Crystals of space group P6_422: band gaps

For 7 crystals of space group P6_422, the table gives the band gaps that HSE06@PBE calculations in GPAW yield. PBEsol provides the relaxed crystal structures that these calculations start from. The mean atomic mass in the table follows from the formula rather than from the calculations.

| crystal | mean atomic mass (u) | band gap (eV) |
|---|---|---|
| SiO2 | 20.03 | 7.447 |
| MgTe | 75.95 | 2.598 |
| CO2 | 14.67 | 8.637 |
| ZnS | 48.72 | 2.830 |
| SnO2 | 50.24 | 3.660 |
| LuPO4 | 44.99 | 7.193 |
| ZnTe | 96.49 | 1.280 |

Of all entries, CO2 has the largest band gap, at 8.637 eV, and ZnTe the smallest band gap, at 1.280 eV. Crystals with a higher mean atomic mass mostly have a smaller band gap.

The tendency does not hold for SnO2 and ZnS. Although SnO2 has a higher mean atomic mass (50.24 u against 48.72 u), its band gap is larger than that of ZnS (3.660 eV against 2.830 eV). On average, the band gap is 6.734 eV for the 4 crystals that contain oxygen and 2.236 eV for the rest.